**Computed minimum optical phonon frequency and density of states near the Fermi level across crystals of two elements**

So far, 15 crystals of two elements have been calculated with PBE in GPAW 26.7.0, and their minimum optical phonon frequency and density of states near the Fermi level are listed in the table. Mean atomic masses were taken from the formulas, not from the calculations.

| crystal | structure | mean atomic mass (u) | min. optical phonon at Γ (cm⁻¹) | DOS within 0.2 eV of the Fermi level (states/eV per atom) |
|---|---|---|---|---|
| MgB2 | P6/mmm | 15.3 | 331.65 | 0.23 |
| LiAl3 | Cu3Au type | 22.0 | 207.87 | 0.32 |
| Si3C | P3m1 | 24.1 | 135.23 | 0.21 |
| NbSi2 | I4/mmm | 49.7 | 255.96 | 0.31 |
| ScCu2 | I4/mmm | 57.3 | 150.66 | 0.40 |
| LiIn | Fd-3m | 60.9 | 124.57 | 0.21 |
| NbCo3 | Cu3Au type | 67.4 | 185.05 | 1.01 |
| Zr2Si | R-3m | 70.2 | 174.92 | 0.43 |
| Zr2Cu | I4/mmm | 82.0 | 127.42 | 0.60 |
| FeTe | NiAs type | 91.7 | 110.78 | 1.00 |
| HfZn2 | cubic Laves | 103.1 | 91.28 | 1.14 |
| WP | I4_1md | 107.4 | 112.96 | 0.55 |
| AgRe | Cmmm | 147.0 | −40.51 | 0.80 |
| MnAu2 | I4/mmm | 149.6 | 102.64 | 0.33 |
| SrAu2 | P6/mmm | 160.5 | 47.00 | 0.32 |

- For minimum optical phonon frequency, the range runs from −40.51 cm⁻¹ for AgRe up to 331.65 cm⁻¹ for MgB2.
- Where the minimum optical phonon frequency is higher, the mean atomic mass is usually lower.
- Against this trend, NbCo3 has a higher minimum optical phonon frequency than Si3C (185.05 cm⁻¹ and 135.23 cm⁻¹), but its mean atomic mass of 67.4 u is higher than the 24.1 u of Si3C.

For the phonon frequencies listed here, any negative value denotes an imaginary frequency. Such a value means the structure, as set up, is not stable.